Listed below are the density, mean nearest-neighbour distance and degree of spin polarisation near the Fermi level of 11 crystals of three elements, as calculated with PBEsol using GPAW.

```
crystal      structure  density (g/cm³)  mean nearest-neighbour distance (Å)  degree of spin polarisation (%)
CsCrCl3       P6_3/mmc            3.650                                2.685                            99.69
In6FeMo           C2/m            8.897                                2.879                            44.59
CoCu2Sn          P-6m2            8.188                                2.406                            63.11
TaVS2             R-3m            8.617                                2.467                             0.54
CoNiSi    half-Heusler            6.478                                2.298                            61.89
CdCoO2            R-3m            7.726                                2.173                            98.10
Mn2NiO3          P-3m1            6.063                                2.128                            31.84
K2IrF6           P-3m1            4.847                                2.133                            98.47
RbFeS2            C2/c            3.546                                2.428                            66.06
MnGaNi2        Heusler            8.562                                2.480                            30.83
AgRu3Si2        P6/mmm            8.429                                2.525                            17.39
```

With 99.69 %, CsCrCl3 has the highest degree of spin polarisation near the Fermi level of all crystals in the table, whereas the degree of spin polarisation near the Fermi level of TaVS2 is lowest, at 0.54 %. The degrees of spin polarisation near the Fermi level and densities in the table are broadly anticorrelated: crystals with a higher degree of spin polarisation near the Fermi level mostly show a lower density. Counter to this tendency, the density of In6FeMo (8.897 g/cm³) is higher than that of AgRu3Si2 (8.429 g/cm³), even though the degree of spin polarisation near the Fermi level of In6FeMo is higher (44.59 % vs 17.39 %). CdCoO2 and K2IrF6 have nearly the same degree of spin polarisation near the Fermi level (98.10 % and 98.47 %), but their densities differ clearly (7.726 g/cm³ and 4.847 g/cm³).